A data brief on crystals of space group Pm that contain oxygen: band gaps

Listed here are 15 crystals of space group Pm that contain oxygen together with their band gaps. The values come from PBEsol calculations run in VASP. Before these calculations, all structures were relaxed with PBE. The mean atomic mass is not a result of the calculations. It follows directly from the formula.

```
crystal     band gap (eV)  mean atomic mass (u)
CdCu3Ge4O8           0.00                 45.10
CdNi3Ge4O8           0.00                 44.19
Mg3Hg5O8             0.00                 75.24
Cr3WO8               0.00                 38.98
Mg3Cu5O8             0.00                 32.41
Ta2NbBiO10           0.00                 58.84
Mg3Cd5O8             0.54                 47.68
MgZn7O8              0.86                 38.12
Mg3CdGe4O8           1.31                 37.74
Mg3Zn5O8             1.42                 32.99
Si2GeSnO8            1.96                 31.29
La2LuAlO6            3.59                 57.58
La2LuScO6            3.67                 59.37
ZrHfSiGeO8           3.72                 41.54
ZrHfSi2O8            4.17                 37.82
```

In this table, the band gap and the mean atomic mass show no clear relation to each other. The mean band gap is 3.28 eV among the 3 crystals that contain silicon and 0.95 eV among those that do not.